The following table holds the Poisson's ratio and volume per atom of 13 crystals that contain lithium. All values come from calculations with r2SCAN in GPAW 26.7.0.

\begin{tabular}{lrrr}
\hline
crystal & structure & Poisson's ratio & volume per atom (Å³) \\
\hline
LiMgAl & half-Heusler & 0.418 & 20.751 \\
Li2CuPb & F-43m & 0.256 & 16.395 \\
LiGa2Ir & Heusler & 0.360 & 13.721 \\
LiGa2Pt & Heusler & 0.359 & 14.269 \\
LiBr & rock salt & 0.228 & 20.758 \\
LiGa2Rh & Heusler & 0.347 & 13.613 \\
LiCrRu2 & Heusler & 0.336 & 12.198 \\
KLiS & P6\_3/mmc & 0.204 & 22.736 \\
LiMgSn & half-Heusler & 0.323 & 21.762 \\
Ca2LiGa & Heusler & 0.193 & 26.287 \\
Li2S & Pnma & 0.257 & 14.539 \\
LiGa2Co & Heusler & 0.291 & 12.347 \\
Ca2LiTl & Heusler & 0.196 & 28.404 \\
\hline
\end{tabular}

The largest value of the Poisson's ratio belongs to LiMgAl (0.418) and the smallest to Ca2LiGa (0.193). The Poisson's ratio and the volume per atom tend to run in opposite directions: where the Poisson's ratio is higher, the volume per atom is usually smaller. A case that does not fit is the comparison of LiMgAl (Poisson's ratio 0.418, volume per atom 20.751 Å³) with LiGa2Co (Poisson's ratio 0.291, volume per atom 12.347 Å³), where the higher Poisson's ratio is accompanied by a larger volume per atom. LiGa2Ir and LiCrRu2 also depart from the tendency. LiGa2Ir has the higher Poisson's ratio of the two, at 0.360 against 0.336, yet its volume per atom of 13.721 Å³ is larger than the 12.198 Å³ of LiCrRu2. Along the series LiGa2Co 0.291, LiGa2Rh 0.347, LiGa2Ir 0.360, where only one element moves down its group, the Poisson's ratio rises at each step.